## Calculated density of states near the Fermi level, mean nearest-neighbour distance and work function of sheets that contain selenium

For 12 sheets that contain selenium, the density of states near the Fermi level, mean nearest-neighbour distance and work function were calculated with PBEsol using SIESTA, and the results are given in the table.

```
crystal	DOS within 0.2 eV of the Fermi level (states/eV per atom)	mean nearest-neighbour distance (Å)	work function (eV)
HfWSe4	0.55	2.5935	4.96
HfSnTe2SeS	0.18	2.6943	5.58
TaSnSe4	0.44	2.6193	5.39
HfVSe4	0.48	2.5576	5.47
Nb2SeS3	0.82	2.4867	5.99
AlPTe2Se2	0.40	2.5844	5.24
TiSn3Se8	0.18	2.6680	5.87
CrSe2	0.79	2.4818	5.69
HfNbSe4	0.42	2.6240	5.11
VSnSe4	0.48	2.5500	5.56
TaWSe4	0.53	2.5671	5.54
ZrSnSe4	0.22	2.7079	5.99
```

Averaged over the 5 crystals that contain tin, the density of states near the Fermi level is 0.30 states/eV per atom. For the other crystals, the average is 0.57 states/eV per atom. Crystals with a higher density of states near the Fermi level tend to have a smaller mean nearest-neighbour distance. One deviation is seen for HfWSe4 compared with HfVSe4: the density of states near the Fermi level is higher for HfWSe4 (0.55 states/eV per atom) than for HfVSe4 (0.48 states/eV per atom), whereas the mean nearest-neighbour distance of HfWSe4 (2.5935 Å) is larger than that of HfVSe4 (2.5576 Å). Likewise, the density of states near the Fermi level of TaSnSe4 is higher than that of AlPTe2Se2 (0.44 states/eV per atom compared with 0.40 states/eV per atom), whereas its mean nearest-neighbour distance is larger (2.6193 Å against 2.5844 Å).